Density and volume per atom in crystals of space group P3m1, calculated values

PET-OMAD-S calculations in UPET supply the density and volume per atom for the 9 crystals of space group P3m1 of this table. The column of mean atomic mass is taken from the formula of each crystal.

| crystal | density (g/cm³) | volume per atom (Å³) | mean atomic mass (u) |
|---|---|---|---|
| Al2BN3 | 3.3 | 8.98 | 17.8 |
| Ge2C | 5.8 | 14.94 | 52.4 |
| MgZn7O8 | 5.4 | 11.82 | 38.1 |
| SiGe3Sn2 | 5.1 | 26.00 | 80.6 |
| SiGe2Pb | 6.1 | 26.03 | 95.1 |
| SiGe2C | 4.7 | 16.29 | 46.3 |
| Ga3In2AuSb6 | 6.2 | 30.47 | 113.9 |
| NaLiSO | 2.0 | 16.21 | 19.5 |
| Ge4SnC3 | 5.9 | 15.54 | 55.7 |

In most cases, a crystal with a higher mean atomic mass also has a larger volume per atom. Compared with NaLiSO, Ge2C has the higher mean atomic mass (52.4 u against 19.5 u) and still the smaller volume per atom (14.94 Å³ against 16.21 Å³). A mean volume per atom of 22.77 Å³ holds for the 3 crystals that contain silicon, and one of 16.33 Å³ for the others.